For 9 crystals that contain gallium we calculated the band gap, Young's modulus and bulk modulus with r2SCAN in VASP. The values are set out in the following table. The mean atomic mass column comes from the formula alone and involves no calculation.

| crystal | structure | band gap (eV) | Young's modulus (GPa) | mean atomic mass (u) | bulk modulus (GPa) |
|---|---|---|---|---|---|
| GaPO4 | I-4 | 5.53 | 48.77 | 27.4 | 28 |
| Al3GaSb4 | Pm | 0.87 | 81.27 | 79.7 | 55 |
| Al3GaSb2As2 | Cmm2 | 0.75 | 95.91 | 68.0 | 64 |
| GaIn3P4 | Pm | 1.06 | 97.35 | 67.3 | 72 |
| Al2Ga2Sb2AsP | Pm | 0.15 | 98.64 | 67.9 | 65 |
| Ga4SbP3 | P6_3mc | 0.86 | 122.54 | 61.7 | 77 |
| Al3GaP4 | Pm | 1.96 | 130.52 | 34.3 | 89 |
| ScGaO3 | R3c | 4.58 | 219.54 | 32.5 | 195 |
| Mg2AlGa3O8 | R-3m | 4.30 | 234.89 | 29.5 | 191 |

For bulk modulus, the extremes are ScGaO3 at 195 GPa and GaPO4 at 28 GPa, the former being the highest and the latter the lowest in the table. On the whole, crystals with a higher Young's modulus also have a higher bulk modulus.

Al2Ga2Sb2AsP and GaIn3P4 are an exception: the Young's modulus of Al2Ga2Sb2AsP is higher (98.64 GPa against 97.35 GPa), but its bulk modulus of 65 GPa is lower than that of GaIn3P4 (72 GPa). Splitting the table, the 3 crystals that contain oxygen give a mean bulk modulus of 138 GPa and the others 70 GPa.